The table lists the volume per atom and net spin moment per atom of 15 crystals that contain europium, calculated with PBE+U in VASP. The column of mean atomic mass comes from the chemical formula alone.

| crystal | mean atomic mass (u) | volume per atom (Å³) | net moment per atom (μB) |
|---|---|---|---|
| EuAl6Fe6 (Immm) | 50 | 14.40 | 0.248 |
| KEuCr4As4 (P4/mmm) | 70 | 21.57 | 0.281 |
| Eu2BIO3 (P2_1/c) | 70 | 19.63 | 2.000 |
| EuPt2S3 (P4_12_12) | 106 | 23.48 | 1.167 |
| Eu2CoAu8 (P4/mmm) | 176 | 22.53 | 1.125 |
| Eu2Mn12P7 (P-6) | 56 | 13.18 | 0.197 |
| LiEuGdTe3 (Pnma) | 116 | 31.45 | 0.000 |
| Eu2Al3Hg6 (R-3c) | 144 | 24.07 | 0.000 |
| EuAl3GaRh (Pmma) | 68 | 19.24 | 0.000 |
| LiEuBi (Pnma) | 123 | 28.76 | 0.000 |
| EuGa2Ir3 (P6/mmm) | 145 | 18.02 | 1.155 |
| EuBe4Co4 (P4_2/nmc) | 47 | 11.69 | 0.585 |
| EuNi10P2 (P4/nmm) | 62 | 12.01 | 0.494 |
| EuGdB12 (Fm-3m) | 31 | 10.14 | 0.016 |
| Eu3Ga2P4 (C2/c) | 80 | 24.62 | 2.333 |

No clear relation between the net spin moment per atom and the volume per atom is seen in this table. The results do not establish that every crystal can be made. Some of them exist only on paper.